### Films with (001) faces that contain oxygen and their band gap, surface energy and electron affinity

Calculations with PBEsol in GPAW provided the band gap, surface energy and electron affinity for the 9 films with (001) faces that contain oxygen in the following table.

| crystal | crystal structure | film | band gap (eV) | surface energy (J/m²) | electron affinity (eV) |
|---|---|---|---|---|---|
| GeO2(001) | rutile | 11.6 Å | 0.652 | 2.26 | 6.3 |
| TiO2(001) | I4_1/amd | 16.7 Å | 1.405 | 1.19 | 4.8 |
| ZnSiO3(001) | C2/m | 11.0 Å | 2.881 | 0.78 | 4.8 |
| CsReO4(001) | I4_1/amd | 14.7 Å | 4.266 | 0.12 | 3.2 |
| ZrHfO4(001) | P2_1/c | 10.7 Å | 3.561 | 1.47 | 3.0 |
| AlHO2(001) | Pa-3 | 7.1 Å | 4.077 | 1.01 | 2.9 |
| ScTaO4(001) | C2/m | 6.5 Å | 3.865 | 0.72 | 2.8 |
| HfO2(001) | I4_1/amd | 13.1 Å | 3.471 | 1.36 | 2.5 |
| ZrO2(001) | P4_2/mnm | 4.8 Å | 2.500 | 2.19 | 2.2 |

In general, a higher surface energy goes with a smaller band gap in this table, though not in every case. Compared with TiO2(001), ZrHfO4(001) has the higher surface energy (1.47 J/m² against 1.19 J/m²), but its band gap, 3.561 eV, is larger than the 1.405 eV of TiO2(001).